Calculated volume per atom and lattice parameter c for crystals of space group P4_2/m

We look at 6 crystals of space group P4_2/m. Their volume per atom and lattice parameter c were calculated with PBEsol. The code was the unnamed code. The mean atomic mass does not depend on the method. It follows from the formula.

```
crystal	volume per atom (Å³)	c (Å)	mean atomic mass (u)
PdS	16.86	6.5784	69
PdSe	19.47	6.9125	93
PdTe	23.66	7.4093	117
BaSrZrTiO6	13.16	8.0894	46
BaSrZrSnO6	13.90	8.2788	53
BaSrZrHfO6	14.06	8.3315	59
```

The volume per atom ranges from 13.16 Å³ for BaSrZrTiO6 to 23.66 Å³ for PdTe. In this table, volume per atom and mean atomic mass give the same order of crystals, without exception.